**Crystals that contain zirconium and their formation energy and density of states near the Fermi level**

The table lists 15 crystals that contain zirconium together with their formation energy and density of states near the Fermi level, as calculated with PBEsol in VASP.

```
crystal,structure,formation energy (eV/atom),DOS within 0.2 eV of the Fermi level (states/eV per atom)
Zr2ZnCuSi4,P-4m2,-0.6034,0.150
ZrTiS4,R-3m,-1.2002,0.409
ZrVSnC,P3m1,0.8393,1.149
Ca3ZrAs2C,P-6m2,-0.4985,0.430
ZrHfNb2N4,Cmmm,-1.5918,0.425
ZrMo3C2N2,P-3m1,-0.3431,0.368
ZrHf3N4,R-3m,-1.9812,0.303
Zr2CN,P-3m1,-1.3170,0.337
Zr5Te4,I4/m,-0.9184,0.586
ZrMoS4,Cmmm,-0.9166,0.729
ZrNi4Ag,F-43m,-0.3760,0.649
ZrIn,P4/nmm,-0.1481,1.250
ZrPtSi4,Amm2,-0.3659,0.469
ZrInNi4,F-43m,-0.4208,0.848
Zr2VW3,Cmmm,0.1166,1.042
```

The formation energy ranges from -1.9812 eV/atom for ZrHf3N4 up to 0.8393 eV/atom for ZrVSnC. Where the formation energy is higher, the density of states near the Fermi level is usually higher too. A case that breaks the pattern is ZrMo3C2N2 next to ZrMoS4. Its formation energy is higher, -0.3431 eV/atom compared with -0.9166 eV/atom, and still its density of states near the Fermi level is lower, 0.368 states/eV per atom compared with 0.729 states/eV per atom. The mean formation energy is -1.3083 eV/atom among the 4 crystals that contain nitrogen and -0.4084 eV/atom among those that don't.